# Point defects in crystals that contain molybdenum: calculated density of states near the Fermi level and defect formation energy

I ran PBEsol calculations in GPAW for 9 point defects in crystals that contain molybdenum, and the table below gives the density of states near the Fermi level and defect formation energy that came out of them.

```
crystal   crystal structure                                             defect  DOS within 0.4 eV of the Fermi level (states/eV per atom)  defect formation energy (eV)
MnAl2Mo3               P4mm                       Mn vacancy, cell of 23 atoms                                                        0.8                          2.26
HfMo2           cubic Laves                       Hf vacancy, cell of 23 atoms                                                        0.8                          5.83
MoS3                   Imma   Mo-on-S antisite (3-fold site), cell of 32 atoms                                                        0.6                          0.95
Ba3Mo2O7             I4/mmm                   C interstitial, cell of 25 atoms                                                        0.5                          7.49
VMo3N4                P-3m1         Mo vacancy (site 1 of 2), cell of 31 atoms                                                        0.5                          2.19
MoSiGe                 I4mm                       Ge vacancy, cell of 26 atoms                                                        0.4                          2.76
W3MoSi8                P2/m         Si vacancy (site 3 of 4), cell of 23 atoms                                                        0.4                          3.02
Be2Mo              P6_3/mmc  Mo-on-Be antisite (site 1 of 2), cell of 36 atoms                                                        0.3                          3.34
WMoSi4                 Cmme                   N interstitial, cell of 37 atoms                                                        0.2                          2.77
```

The C interstitial in Ba3Mo2O7 comes out with the highest defect formation energy in the table (7.49 eV), and the Mo-on-S antisite in MoS3 with the lowest defect formation energy (0.95 eV). Sorting the table by defect formation energy does not bring the density of states near the Fermi level into any recognisable order. These are neutral defects, and their energies assume the atoms are exchanged with the pure elements.